# Minimum direct gap and volume per atom computed for crystals that contain phosphorus

For 14 crystals that contain phosphorus we calculated the minimum direct gap and volume per atom with HSE06, using VASP 6.6.1, and the results are collected in the table below. The column of mean atomic masses is derived from the formulas, not from the calculations.

| crystal | structure | mean atomic mass (u) | minimum direct gap (eV) | volume per atom (Å³) |
|---|---|---|---|---|
| In3AuP2Te2 | P-4m2 | 107 | 0.169 | 29.2 |
| Zn3P2 | P4_2/nmc | 52 | 1.156 | 18.6 |
| SrCa2PN | P4/mmm | 43 | 1.163 | 22.5 |
| Al8Ga2Sb5AsP4 | C2 | 58 | 1.406 | 24.8 |
| Ag3P | ReO3 type | 89 | 1.998 | 27.9 |
| MgSiP2 | I-42d | 29 | 2.003 | 20.7 |
| Al3Ga2InP6 | P3m1 | 43 | 2.009 | 21.2 |
| Na3PSe4 | I-43m | 52 | 2.213 | 24.6 |
| Al3InP4 | Pmm2 | 40 | 2.222 | 21.6 |
| Al4GaAs3P2 | I-4m2 | 46 | 2.304 | 21.8 |
| Al5InP6 | P3m1 | 36 | 2.488 | 21.3 |
| MgBe2P2 | P-3m1 | 21 | 3.540 | 14.1 |
| ScZn2PN4 | I-4 | 33 | 4.454 | 11.4 |
| Li6PBrO5 | F-43m | 18 | 7.101 | 10.9 |

At one end of the range sits Li6PBrO5, whose minimum direct gap is 7.101 eV, and at the other end sits In3AuP2Te2, with 0.169 eV. The mean atomic mass tends to run against the minimum direct gap, being lower for most crystals whose minimum direct gap is larger. Al4GaAs3P2 and MgSiP2 run against this tendency. Although the minimum direct gap of Al4GaAs3P2 is larger, 2.304 eV as against 2.003 eV, its mean atomic mass (46 u) is higher than that of MgSiP2 (29 u). A similar minimum direct gap, 1.998 eV for Ag3P and 2.003 eV for MgSiP2, does not mean a similar mean atomic mass here: the values are 89 u and 29 u.